**Comparison of minimum direct gap, formation energy and volume per atom across crystals that contain molybdenum**

This page collects the minimum direct gap, formation energy and volume per atom of 7 crystals that contain molybdenum, as calculated with rev-vdW-DF2 in CP2K.

| crystal | minimum direct gap (eV) | formation energy (eV/atom) | volume per atom (Å³) |
|---|---|---|---|
| Mo2SeS3 (Pmm2) | 1.16 | −0.9389 | 18.9 |
| WMo3S8 (P-6m2) | 1.55 | −1.0385 | 18.1 |
| Mo2SeS3 (P2_1/m) | 1.36 | −0.9395 | 18.9 |
| WMoTe3S (P3m1) | 0.38 | −0.2990 | 24.0 |
| W2MoSe2S4 (Cm) | 1.37 | −0.8796 | 19.1 |
| WMo3Te8 (Pmm2) | 0.83 | −0.1364 | 26.4 |
| WMoSe3S (P3m1) | 0.90 | −0.6990 | 20.1 |

- Broadly speaking, crystals whose formation energy is higher mostly have a larger volume per atom too.
- Averaged over the 4 entries that contain selenium, the formation energy comes to −0.8642 eV/atom, against −0.4913 eV/atom for the remaining crystals.
- In this set, WMo3S8 has the lowest formation energy, at −1.0385 eV/atom, and WMo3Te8 the highest formation energy, at −0.1364 eV/atom.